## Work function and net spin moment per atom across films with (110) faces

We ran PBE calculations in VASP 6.6.1 on 9 films with (110) faces, and what you see in the table are the resulting work function and net spin moment per atom.

```
crystal          crystal structure                    film  work function (eV)  net moment per atom (μB)
VNiSi(110)            half-Heusler                   5.8 Å                4.57                       0.1
ZnAl3FeNi3(110)               P4mm                   6.2 Å                4.68                       0.2
NiPt(110)                   P4/mmm                  15.4 Å                5.27                       0.5
MnNi2Si(110)                     –  8 Å, Mn at the surface                4.59                       1.0
FeNi2Pt(110)                  Pmmm                   6.4 Å                5.11                       1.2
Co2Pd(110)                  I4/mmm                   3.7 Å                4.72                       1.4
MnGaFePt(110)                F-43m                   6.3 Å                4.67                       1.5
Fe3Pd2Pt(110)               P4/mmm                   5.8 Å                4.72                       1.8
FeCo4(110)                  I4/mmm                   5.3 Å                4.59                       2.0
```

If you try to match work function against net spin moment per atom, nothing systematic comes out here. If you look at VNiSi(110) and FeCo4(110), the work function is close, 4.57 eV versus 4.59 eV, but the net spin moment per atom is 0.1 μB versus 2.0 μB, which is a clear difference. For net spin moment per atom, the two ends are FeCo4(110) at 2.0 μB and VNiSi(110) at 0.1 μB. For the net spin moment per atom, the 5 crystals that contain nickel give a mean of 0.6 μB, and all the others a mean of 1.7 μB.